**Crystals of space group Cm: density and effective hole mass**

For 7 crystals of space group Cm we have calculated the density and effective hole mass with PBEsol, using the unnamed code, and the results are collected in the following table.

| crystal | density (g/cm³) | hole mass (mₑ) |
|---|---|---|
| SnPI | 5.05 | 0.6 |
| Al5In3P8 | 3.41 | 0.3 |
| GaCd2AgSeS3 | 5.08 | 0.3 |
| MgZn6CdO8 | 5.56 | 0.5 |
| ScAl6InN8 | 3.92 | 2.2 |
| Y7AlN8 | 4.93 | 0.4 |
| GaCd2AgSe3S | 5.52 | 0.2 |

- The highest density in the table belongs to MgZn6CdO8 (5.56 g/cm³), the lowest to Al5In3P8 (3.41 g/cm³).
- If one sorts the table by effective hole mass, the density shows no clear pattern along the list.
- The 3 crystals that contain aluminium have a mean density of 4.09 g/cm³, the others one of 5.30 g/cm³.